The table lists 9 crystals of space group P-6m2 that contain boron with their lattice parameter a, maximum zone-centre phonon frequency without LO shift, minimum optical phonon frequency and density. All values come from PET-OMAD-S calculations run in UPET 0.3.1.

```
crystal      a (Å)  max. phonon at Γ, no LO shift (cm⁻¹)  min. optical phonon at Γ (cm⁻¹)  density (g/cm³)
Mo2BAs      3.0852                                 601.9                           202.49            8.681
TaWBC       3.7103                                 713.6                           153.16           12.384
Cd3Pb3B2C2  3.9386                                 491.0                           -41.49            8.728
Cd3Sn3B2C2  3.8102                                 554.9                           -54.80            7.018
GaAg2Si2B   3.7915                                 518.1                          -148.55            6.059
Cd3Si3B2C2  3.4837                                 733.2                          -164.35            5.468
GaAu2Si2B   3.8284                                 493.9                          -194.45            9.125
GaCu2Si2B   3.8259                                 491.7                          -241.78            5.384
InBN2       3.3841                                 826.4                          -689.45            5.557
```

In the table, Cd3Pb3B2C2 has the largest lattice parameter a. That value is 3.9386 Å. At the other end sits Mo2BAs, with 3.0852 Å. Put the maximum zone-centre phonon frequency without LO shift next to the lattice parameter a. Where the maximum zone-centre phonon frequency without LO shift is higher, the lattice parameter a is mostly smaller. Compare Cd3Si3B2C2 with Mo2BAs. The maximum zone-centre phonon frequency without LO shift is 733.2 cm⁻¹ for Cd3Si3B2C2 and 601.9 cm⁻¹ for Mo2BAs. The lattice parameter a is 3.4837 Å for Cd3Si3B2C2 and 3.0852 Å for Mo2BAs. So here the trend breaks, since the lattice parameter a of Cd3Si3B2C2 is larger. The table lists the phonon frequencies. Any negative value in it is really an imaginary frequency. Where one shows up, the structure is not stable in this form. Whether all of these crystals can be made is a separate question. Calculations like these do not answer it. Some of the crystals exist only on paper.